### Computed lattice parameter b and lattice parameter a for crystals of space group P2 that contain oxygen

The lattice parameter b and lattice parameter a of 9 crystals of space group P2 that contain oxygen are listed in the table below. All values were calculated with rigid-ion Morse in LAMMPS.

| crystal | b (Å) | a (Å) |
|---|---|---|
| SiGeO4 | 5.126 | 5.6650 |
| Li2ZnGe2O6 | 6.073 | 5.5671 |
| Zr2TiSi3O12 | 5.906 | 5.4657 |
| ZrTi2GeO8 | 5.380 | 5.3838 |
| Li2ZnSi2O6 | 5.795 | 5.3374 |
| TiSiGeO6 | 5.968 | 5.2795 |
| ZrSn3O8 | 5.743 | 4.7964 |
| GeSn3O8 | 5.617 | 4.6811 |
| TiGe3O8 | 5.385 | 4.4485 |

No clear relation between lattice parameter a and lattice parameter b is apparent in this table.